## Calculated values of mean nearest-neighbour distance, minimum optical phonon frequency and formation energy for crystals of space group P4/mmm

The mean nearest-neighbour distance, minimum optical phonon frequency and formation energy of 14 crystals of space group P4/mmm are listed in the table below. All values were calculated with SevenNet-l3i5 in SevenNet.

| crystal | mean nearest-neighbour distance (Å) | min. optical phonon at Γ (cm⁻¹) | formation energy (eV/atom) |
|---|---|---|---|
| ZnAlW2 | 2.7379 | 80.8 | 0.16 |
| Hg4Te2SeS | 2.8852 | -68.7 | 0.01 |
| MnZn2Cu | 2.6362 | 101.3 | -0.02 |
| Na2ZnPt | 2.5188 | 102.2 | -0.04 |
| NiPt | 2.6430 | 180.3 | -0.11 |
| NbCo2Ru | 2.6520 | 66.8 | -0.15 |
| Al5Ni | 2.6470 | 62.9 | -0.25 |
| BaSn2PbS6 | 2.7194 | -95.1 | -0.56 |
| Sr2TiTaSe6 | 2.7083 | -68.5 | -1.21 |
| Ca6SiSnO2 | 2.5865 | 54.4 | -1.55 |
| RbKHg2F6 | 2.4864 | -72.2 | -2.01 |
| TiNbPb2O6 | 2.1625 | -39.2 | -2.12 |
| RbKNb2O6 | 2.2062 | -240.9 | -2.39 |
| SrCaTa2O6 | 2.1889 | -130.2 | -2.81 |

- Crystals with a larger mean nearest-neighbour distance tend to have a higher formation energy as well.
- An exception to this tendency is provided by BaSn2PbS6 and MnZn2Cu: BaSn2PbS6 has the larger mean nearest-neighbour distance of the two (2.7194 Å against 2.6362 Å), yet its formation energy (-0.56 eV/atom) is lower than that of MnZn2Cu (-0.02 eV/atom).
- The mean nearest-neighbour distance is largest for Hg4Te2SeS (2.8852 Å) and smallest for TiNbPb2O6 (2.1625 Å).

Imaginary frequencies are given as negative values in the table. Their presence shows that the structure is unstable in this form.